The formation energy and volume per atom of crystals that contain tantalum

For 6 crystals that contain tantalum, the table gives the formation energy and volume per atom. These are calculated values, obtained with PBE in Quantum ESPRESSO 7.5. Unlike the other columns, the mean atomic mass is taken from the formula rather than calculated.

| crystal | structure | formation energy (eV/atom) | volume per atom (Å³) | mean atomic mass (u) |
|---|---|---|---|---|
| Cs2TaAgS4 | Fddd | −1.1109 | 34.443 | 85.36 |
| TaRuSe4 | P2_1/c | −0.3096 | 19.872 | 99.65 |
| HfTaSi | Ima2 | −0.6329 | 17.361 | 129.17 |
| ZrTaSi2 | Pmc2_1 | −0.6577 | 16.436 | 82.09 |
| TaMo5N6 | P3m1 | −0.2610 | 12.165 | 62.06 |
| TaSi2BiO8 | I-4m2 | −2.3448 | 11.813 | 47.84 |

- The volume per atom is largest for Cs2TaAgS4, with 34.443 Å³, and smallest for TaSi2BiO8, with 11.813 Å³.
- On the whole, a higher mean atomic mass goes with a larger volume per atom, but not in every case.
- One exception is HfTaSi, with a mean atomic mass of 129.17 u and a volume per atom of 17.361 Å³, compared with Cs2TaAgS4, with a mean atomic mass of 85.36 u and a volume per atom of 34.443 Å³. Its mean atomic mass is higher, but its volume per atom is smaller.
- Crystals that contain silicon, 3 in this table, average 15.203 Å³ in volume per atom, while the others average 22.160 Å³.